Results for point defects in crystals that contain aluminium: distance to the site's neighbours and change in volume per atom

Calculations with PET-OMat-S in UPET were carried out for 15 point defects in crystals that contain aluminium. The table gives the resulting distance to the site's neighbours and change in volume per atom.

\begin{tabular}{lrrrr}
\hline
crystal & crystal structure & defect & mean distance to neighbours (Å) & change in volume (\%) \\
\hline
YAl2N3 & Cmc2\_1 & 8.33\% Zn & 2.0502 & 1.09 \\
Al2Ga3As3P2 & Imm2 & 6.67\% Fe & 2.3640 & -0.33 \\
AlFeBi2O6 & R3 & Ti-doped, cell of 40 atoms & 2.0586 & -1.74 \\
Ti3AlC2 & P6\_3/mmc & 25\% B & 2.2078 & 2.18 \\
Al2Ga2AsP3 & Pm & 12.5\% Pb, +3.6\% biaxial strain in the (100) plane & 2.6826 & 1.01 \\
GaAlN2 & P3m1 & C-doped, −2\% biaxial strain in the (0001) plane, cell of 36 atoms & 1.9166 & 0.43 \\
Al4GaInN6 & Cm & 16.7\% S & 2.3664 & 11.65 \\
AlGaSbAs & Pm & 25\% Ge & 2.6211 & 0.88 \\
Al2Au & antifluorite & Pt-doped, cell of 24 atoms & 2.5587 & -0.49 \\
Al3Ga3AsP5 & Pmm2 & Sn-doped, cell of 24 atoms & 2.6110 & 3.35 \\
Mn2AlB2 & Cmmm & Mo-doped, cell of 25 atoms & 2.2443 & 2.79 \\
LuAl3N4 & P3m1 & 8.33\% Cd & 2.2188 & 2.69 \\
TiTaAl2Ru2 & Pmm2 & 12.5\% Co & 2.6254 & -0.91 \\
Al13Os4 & C2/m & 3.85\% Sn & 2.9302 & 1.40 \\
AlGa2InAs4 & P-4m2 & Ti-doped, cell of 32 atoms & 2.5124 & -0.98 \\
\hline
\end{tabular}

At the two ends of the range in change in volume per atom are Ti-doped AlFeBi2O6, with −1.74 %, and Al4GaInN6 with 16.7% S, with 11.65 %. For the crystals listed, the change in volume per atom gives no reliable indication of the distance to the site's neighbours. The 4 crystals that contain nitrogen have a mean change in volume per atom of 3.97 %, compared with 0.65 % for the remaining ones.